For 10 crystals that contain magnesium, we calculated the mean nearest-neighbour distance, band gap and formation energy with PBEsol, using VASP, and collect the results here.

```
crystal              mean nearest-neighbour distance (Å)  band gap (eV)  formation energy (eV/atom)
MgCrO2 (P4/mmm)                                     2.00           0.00                     -1.7851
MgGeO2 (P3m1)                                       2.01           0.74                     -1.6797
Mg5Sn2O7 (C2/m)                                     2.05           1.05                     -2.2400
MgCd3O4 (Cmmm)                                      2.25           0.00                     -1.4615
CaMgW2S8 (I-4)                                      2.29           0.35                     -0.7015
MgCu2SiSe4 (I-42m)                                  2.36           0.78                     -0.5223
MgZn2HgSe2S2 (Ima2)                                 2.41           0.94                     -0.7125
LaMg2Ge2 (P-3m1)                                    2.80           0.00                     -0.4919
Mg2CdBi2 (P-3m1)                                    2.98           0.00                     -0.0767
KMgBi (P4/nmm)                                      3.20           0.46                     -0.5004
```

As the formation energy rises, the mean nearest-neighbour distance mostly rises too, though not in every case. Despite a formation energy of -1.7851 eV/atom, higher than the -2.2400 eV/atom of Mg5Sn2O7, MgCrO2 has a mean nearest-neighbour distance of 2.00 Å, which is smaller than the 2.05 Å of Mg5Sn2O7.